Calculated distance to the site's neighbours and change in volume per atom for point defects in crystals that contain cobalt

Calculations with CHGNet 0.3.0 in the chgnet package provide the distance to the site's neighbours and change in volume per atom of the 11 point defects in crystals that contain cobalt compiled below.

| crystal | crystal structure | defect | mean distance to neighbours (Å) | change in volume (%) |
|---|---|---|---|---|
| Al4Co2CuIr | R-3m | Au-doped, cell of 32 atoms | 2.610 | 1.702 |
| Co | hcp | 6.25% Ti | 2.536 | 0.640 |
| ScCo2 | cubic Laves | 25% Zr | 2.879 | 0.195 |
| TiCo2 | cubic Laves | 25% Zr | 2.861 | 3.944 |
| FeCo2B | Pnma | 25% Mn | 2.145 | −0.194 |
| CoF2 | P4_2/mnm | Al-doped, −1.6% biaxial strain in the (001) plane, cell of 24 atoms | 1.840 | −0.974 |
| AlCo | CsCl type | 25% Zn | 2.472 | −0.026 |
| CoNiPt2Si4 | Pm | 25% Ag, +0.5% biaxial strain in the (001) plane | 2.705 | 2.412 |
| Mg2CoO4 | spinel | Ni-doped, cell of 28 atoms | 1.872 | 0.307 |
| Co4Si3Ge | R3 | 6.25% Pt | 2.659 | 2.484 |
| CoNiSi | half-Heusler | Mn-doped, cell of 24 atoms | 2.293 | −0.223 |

Across the table, change in volume per atom and distance to the site's neighbours tend to increase together: crystals with a larger change in volume per atom mostly have a larger distance to the site's neighbours. Au-doped Al4Co2CuIr and ScCo2 with 25% Zr depart from this tendency. Au-doped Al4Co2CuIr has the larger change in volume per atom (1.702 % against 0.195 %), yet its distance to the site's neighbours (2.610 Å) is smaller than that of ScCo2 with 25% Zr (2.879 Å). Likewise, Ni-doped Mg2CoO4 has a larger change in volume per atom than AlCo with 25% Zn (0.307 % and −0.026 %, respectively), while the distance to the site's neighbours of Ni-doped Mg2CoO4 (1.872 Å) is smaller than that of AlCo with 25% Zn (2.472 Å).